Calculations with PBE in the unnamed code gave the distance to the site's neighbours, density of states near the Fermi level and change in volume per atom shown here for 7 tin-doped crystals.

| crystal | crystal structure | defect | mean distance to neighbours (Å) | DOS within 0.4 eV of the Fermi level (states/eV per atom) | change in volume (%) |
|---|---|---|---|---|---|
| Al3In | R-3m | Sn-doped, −1.5% biaxial strain in the (111) plane, cell of 36 atoms | 3.02 | 0.4 | 0.12 |
| GaInSbP | P3m1 | Sn-doped, +2% biaxial strain in the (0001) plane, cell of 36 atoms | 2.80 | 0.2 | 0.17 |
| Ta2AsP | Imm2 | Sn-doped, cell of 36 atoms | 2.72 | 0.3 | 1.59 |
| Ti2CN | P4/mmm | Sn-doped, cell of 32 atoms | 2.20 | 0.3 | 2.17 |
| NbAl10Mo | R-3 | Sn-doped, cell of 48 atoms | 2.91 | 0.2 | 1.08 |
| CrCo2Si | Heusler | Sn-doped, cell of 32 atoms | 2.57 | 0.6 | 2.54 |
| In | hcp | Sn-doped, cell of 36 atoms | 3.39 | 0.5 | 0.11 |

A relation between change in volume per atom and density of states near the Fermi level cannot be made out from these values.